### Band gap, elastic constant C12 and Debye temperature in crystals that contain indium

The table lists the band gap, elastic constant C12 and Debye temperature of 10 crystals that contain indium, calculated with PBEsol in VASP.

```
crystal       structure  band gap (eV)  C12 (GPa)  elastic Debye temperature (K)
Ba3In2Cl2O5      I4/mmm            1.6      84.53                          297.6
YGaInN3            P3m1            1.2     156.30                          445.1
InP            wurtzite            0.6      48.97                          292.6
Ga3In2N5            R3m            0.2     102.50                          475.5
AlGa2InSb4         P3m1            0.0      33.87                          231.5
InCd2CuSe4        I-42m            0.0      49.46                          202.6
GaIn2N3           I-4m2            0.0      62.54                          428.7
La3In        Cu3Au type            0.0      33.24                          182.4
In2Ir            P4/mmm            0.0      56.00                          247.2
Li3In             Fm-3m            0.0      22.25                          282.3
```

Crystals with a higher Debye temperature generally have a higher elastic constant C12 as well. Li3In departs from this tendency: its Debye temperature is higher than that of InCd2CuSe4 (282.3 K against 202.6 K), yet its elastic constant C12 is lower (22.25 GPa against 49.46 GPa). The Debye temperature ranges from 182.4 K for La3In to 475.5 K for Ga3In2N5.

Band gaps calculated with PBEsol are usually smaller than measured values.